Below are the surface energy and mean nearest-neighbour distance of 14 films that contain nickel, each calculated with EAM using LAMMPS 22 Jul 2025.

| crystal | crystal structure | film | surface energy (J/m²) | mean nearest-neighbour distance (Å) |
|---|---|---|---|---|
| Ni2Cu3(001) | Immm | 12.7 Å | 2.9 | 2.5044 |
| AlCoNi(11-20) | P3m1 | 5.2 Å | 2.8 | 2.4508 |
| Al5CoNi4(110) | P4/m | 9.1 Å | 2.5 | 2.4409 |
| NiPt(110) | P4/mmm | 13.3 Å | 2.5 | 2.5725 |
| NiCu5(010) | C2/m | 3.8 Å | 2.4 | 2.5166 |
| TaNi3(100) | Pmmn | 10.6 Å | 2.1 | 2.4804 |
| FeCoNi(11-20) | P3m1 | 3.8 Å | 2.1 | 2.4448 |
| Ta2Ni3(110) | P4/nmm | 4.4 Å | 2.0 | 2.5040 |
| FeNi(101) | P4/mmm | 6.1 Å | 1.8 | 2.4268 |
| NiCu(110) | P4/mmm | 7.0 Å | 1.7 | 2.4981 |
| NiPd(110) | P4/mmm | 7.7 Å | 1.6 | 2.5867 |
| FeNi3(100) | Pmmn | 8.1 Å | 1.6 | 2.4279 |
| NiCu4Ag(010) | Cm | 7.4 Å | 1.5 | 2.5295 |
| NiAg3(110) | P4/mmm | 4.0 Å | 1.1 | 2.6292 |

Across this table, knowing the mean nearest-neighbour distance says little about the surface energy. Ni2Cu3(001) and NiCu(110) have nearly the same mean nearest-neighbour distance (2.5044 Å and 2.4981 Å), but clearly different surface energies: 2.9 J/m² and 1.7 J/m².